Density, mean nearest-neighbour distance, effective electron mass and formation energy of crystals of space group Amm2 from calculation

I ran LDA calculations in GPAW 26.7.0 for 8 crystals of space group Amm2, and the table gives the density, mean nearest-neighbour distance, effective electron mass and formation energy that came out of them.

| crystal | density (g/cm³) | mean nearest-neighbour distance (Å) | electron mass (mₑ) | formation energy (eV/atom) |
|---|---|---|---|---|
| RbNa5S6 | 2.40 | 2.4869 | 0.34 | -0.914 |
| Al4GaIn3As8 | 4.84 | 2.4698 | 0.06 | -0.343 |
| Al4As3P | 3.47 | 2.4001 | 0.30 | -0.500 |
| BaHf2PbO6 | 9.50 | 2.1433 | 0.97 | -3.265 |
| BaCaHf2O6 | 7.64 | 2.1291 | 0.63 | -3.643 |
| Ba2TiPbO6 | 7.46 | 2.1112 | 0.45 | -2.737 |
| Sr2HfTiO6 | 6.54 | 2.0541 | 1.80 | -3.591 |
| SrCa3Zn2N4 | 4.13 | 2.0281 | 1.27 | -0.911 |

Crystals with a larger effective electron mass mostly have a smaller mean nearest-neighbour distance. BaHf2PbO6 and Ba2TiPbO6 go against this: with 0.97 mₑ against 0.45 mₑ, BaHf2PbO6 has the larger effective electron mass, while its mean nearest-neighbour distance (2.1433 Å) is larger than that of Ba2TiPbO6 (2.1112 Å). The effective electron mass ranges from 0.06 mₑ for Al4GaIn3As8 to 1.80 mₑ for Sr2HfTiO6. The 3 crystals that contain hafnium have a mean effective electron mass of 1.13 mₑ, the others one of 0.48 mₑ.